### Results for crystals of space group P3m1: maximum zone-centre phonon frequency without LO shift, density and volume per atom

I computed the maximum zone-centre phonon frequency without LO shift, density and volume per atom for 11 crystals of space group P3m1 with MACE-MPA-0+D3(BJ), using MACE, and collect the results in the following table.

```
crystal,"max. phonon at Γ, no LO shift (cm⁻¹)",density (g/cm³),volume per atom (Å³)
HgZnTe2,168,6.801,31.81
Cd2AsBr,213,5.050,31.21
Zn3Hg3Te5S,258,6.694,30.35
Ga4TeSe2S,295,4.947,25.03
LaYS3,286,4.394,24.49
CuSbPI,218,6.132,23.23
Zn2PCl,365,3.677,22.26
CuSbPBr,232,5.834,21.08
CuSbPCl,241,5.322,19.63
La5ScO9,590,6.393,15.30
YScInN3,563,6.298,12.77
```

The volume per atom is largest for HgZnTe2, with 31.81 Å³, and smallest for YScInN3, with 12.77 Å³. The volume per atom and the maximum zone-centre phonon frequency without LO shift tend to move in opposite directions: where the volume per atom is larger, the maximum zone-centre phonon frequency without LO shift is mostly lower. Not every pair follows this. For Ga4TeSe2S the volume per atom is 25.03 Å³ and for CuSbPBr it is 21.08 Å³, so Ga4TeSe2S has the larger volume per atom, yet the maximum zone-centre phonon frequency without LO shift of Ga4TeSe2S, 295 cm⁻¹, is higher than that of CuSbPBr, 232 cm⁻¹. I average the volume per atom separately: 29.06 Å³ for the 3 crystals that contain tellurium, and 21.25 Å³ for the rest. I find a steady rise in the volume per atom as one element is replaced by the next heavier one in its group: CuSbPCl 19.63 Å³, CuSbPBr 21.08 Å³, CuSbPI 23.23 Å³.